For 9 films with (10-11) faces we have calculated the ionisation energy, minimum direct gap and electron affinity with PBE, and the runs were done in VASP. The results are tabulated below.

```
crystal	crystal structure	film	ionisation energy (eV)	minimum direct gap (eV)	electron affinity (eV)
LiNbO3(10-11)	–	9 Å, O at the surface	7.3	3.742	3.7
ZnSnO3(10-11)	R-3	8.9 Å	6.8	1.219	5.6
In2S3(10-11)	R-3c	8.2 Å	6.7	1.479	5.3
Li2Nb2SeO5(10-11)	–	9 Å, Se at the surface	6.6	2.164	4.5
In2O3(10-11)	R-3c	4.6 Å	5.9	1.039	4.8
Si(10-11)	R-3	5.8 Å, H-capped	4.7	1.536	3.6
CaZn2As2(10-11)	P-3m1	12.9 Å	4.6	0.749	3.9
BaCd2As2(10-11)	P-3m1	7.1 Å	3.7	0.714	3.0
C(10-11)	P6_3/mmc	8.7 Å, H-capped	3.3	2.438	0.8
```

There is a general tendency in the table for a larger electron affinity to go with a higher ionisation energy, although it does not hold for every pair. In2O3(10-11) goes against this: its electron affinity is larger than that of LiNbO3(10-11) (4.8 eV against 3.7 eV), yet its ionisation energy is lower (5.9 eV against 7.3 eV). The electron affinity is largest for ZnSnO3(10-11) (5.6 eV) and smallest for C(10-11) (0.8 eV).